Table of maximum shift of a host atom and defect formation energy, point defects in crystals that contain silicon

For 11 point defects in crystals that contain silicon, the maximum shift of a host atom and defect formation energy were calculated with SevenNet-l3i5 using SevenNet 0.13.0. The results are collected in the following table.

| crystal | crystal structure | defect | max. shift of a host atom (Å) | defect formation energy (eV) |
|---|---|---|---|---|
| TaSiAs | P4/nmm | O interstitial, cell of 25 atoms | 0.28 | −0.92 |
| Si4GeSnC4 | Cm | C vacancy (site 1 of 4), cell of 29 atoms | 0.24 | 0.35 |
| OsSi | P2_13 | Os vacancy, cell of 31 atoms | 0.18 | 0.43 |
| Ti3PtSi4 | Pm | B interstitial, cell of 33 atoms | 1.28 | 1.19 |
| Si5Ge3C2 | C2 | Si vacancy (site 1 of 3), cell of 29 atoms | 0.54 | 1.96 |
| SiGe3 | R-3m | Ge interstitial, cell of 33 atoms | 1.36 | 2.63 |
| SnSiO4 | Cmmm | Sn-on-Si antisite, cell of 24 atoms | 0.22 | 3.31 |
| Si | diamond | Si interstitial, cell of 33 atoms | 0.07 | 3.57 |
| SiGeO4 | Cmmm | O vacancy (next to 1 Ge and 2 Si), +2% biaxial strain in the (001) plane, cell of 23 atoms | 0.73 | 4.36 |
| SiC | P3m1 | Si vacancy (site 5 of 5), cell of 39 atoms | 0.26 | 6.39 |
| Ge2SiN4 | Cc | Ge interstitial, cell of 29 atoms | 1.16 | 8.16 |

Within this set, the defect formation energy shows no evident dependence on the maximum shift of a host atom. The maximum shift of a host atom ranges from 0.07 Å for the Si interstitial in Si to 1.36 Å for the Ge interstitial in SiGe3. The energies listed are those of neutral defects, referenced to atoms exchanged with the pure elements.